This entry holds the mean nearest-neighbour distance and density of 9 crystals that contain zirconium, as calculated with PET-OMat-S in UPET 0.3.1. The mean atomic mass is fixed by the formula and is not an output of the calculations.

| crystal | structure | mean nearest-neighbour distance (Å) | density (g/cm³) | mean atomic mass (u) |
|---|---|---|---|---|
| NaYZr2O6 | Amm2 | 2.0907 | 4.54 | 39 |
| KScZr2O6 | P4/mmm | 2.1974 | 4.38 | 36 |
| ZrAlInC | P-6m2 | 2.4193 | 5.98 | 61 |
| ZrHfNbNiSi4 | P1 | 2.4807 | 7.04 | 67 |
| Zr3NiSi4 | Pm | 2.5095 | 5.55 | 56 |
| ZrPtSi2 | Pmn2_1 | 2.5881 | 8.94 | 86 |
| ZrNiSi2Ge2 | C2 | 2.6230 | 6.10 | 59 |
| ZrSe | WC type | 2.7571 | 6.99 | 85 |
| ZrHfRu2 | Heusler | 2.8207 | 11.34 | 118 |

Broadly, a higher mean atomic mass comes with a higher density in this table, although the pattern is not strict. ZrAlInC and ZrNiSi2Ge2 go against this tendency. ZrAlInC has the higher mean atomic mass (61 u against 59 u), yet its density is lower (5.98 g/cm³ against 6.10 g/cm³). The density is highest for ZrHfRu2, with 11.34 g/cm³, and lowest for KScZr2O6, with 4.38 g/cm³.